Crystals of space group Cm compared by mean nearest-neighbour distance, density and minimum direct gap

For 11 crystals of space group Cm, mean nearest-neighbour distance, density and minimum direct gap were calculated with PBE+D3, using SIESTA 5.4.2. The results are collected below.

<table>
<tr><th>crystal</th><th>mean nearest-neighbour distance (Å)</th><th>density (g/cm³)</th><th>minimum direct gap (eV)</th></tr>
<tr><td>AlGa5P6</td><td>2.3799</td><td>3.7</td><td>1.407</td></tr>
<tr><td>AlGaInP3</td><td>2.4111</td><td>3.7</td><td>1.111</td></tr>
<tr><td>Ga7InSe4S4</td><td>2.4351</td><td>4.4</td><td>0.936</td></tr>
<tr><td>GaIn2P3</td><td>2.4645</td><td>4.5</td><td>0.783</td></tr>
<tr><td>Sb4SeS5</td><td>2.7501</td><td>4.7</td><td>0.238</td></tr>
<tr><td>AlGa5As6</td><td>2.4835</td><td>4.8</td><td>0.453</td></tr>
<tr><td>AlGa5N6</td><td>1.9410</td><td>5.5</td><td>2.149</td></tr>
<tr><td>AlGaInN3</td><td>1.9608</td><td>5.6</td><td>1.317</td></tr>
<tr><td>Zn2CdO3</td><td>2.0232</td><td>5.9</td><td>0.368</td></tr>
<tr><td>Cd5Pb3Te8</td><td>2.8756</td><td>6.5</td><td>1.062</td></tr>
<tr><td>Bi2IBr</td><td>3.0375</td><td>6.9</td><td>0.344</td></tr>
</table>

The mean nearest-neighbour distance ranges from 1.9410 Å for AlGa5N6 to 3.0375 Å for Bi2IBr. A larger minimum direct gap tends to come with a smaller mean nearest-neighbour distance. Cd5Pb3Te8 and Zn2CdO3 go against this. Cd5Pb3Te8 has the larger minimum direct gap (1.062 eV against 0.368 eV), yet its mean nearest-neighbour distance, 2.8756 Å, is larger than that of Zn2CdO3, 2.0232 Å.